Lanthanum vacancies: maximum gap near the Fermi level and outward shift of the neighbours

Here we collect calculated values of the maximum gap near the Fermi level and outward shift of the neighbours for 6 lanthanum vacancies. Every value comes from PBE calculations run in Quantum ESPRESSO.

```
crystal     crystal structure                                      defect  max. gap near the Fermi level (eV)  mean outward shift of neighbours (Å)
La5YO9                   P3m1  La vacancy (site 5 of 5), cell of 44 atoms                                3.81                                 0.353
La3Al2GaO9              P-3m1  La vacancy (site 1 of 2), cell of 44 atoms                                3.92                                 0.122
LaYAl2O6                  R32                La vacancy, cell of 39 atoms                                4.61                                 0.070
La2TiBiO6                  R3  La vacancy (site 2 of 2), cell of 29 atoms                                2.27                                 0.344
La3YO6                     Pm  La vacancy (site 3 of 3), cell of 29 atoms                                3.40                                 0.296
La2Se2S                 P-6m2  La vacancy (3-fold site), cell of 34 atoms                                1.38                                −0.231
```

In this table there is no clear relation between the maximum gap near the Fermi level and the outward shift of the neighbours.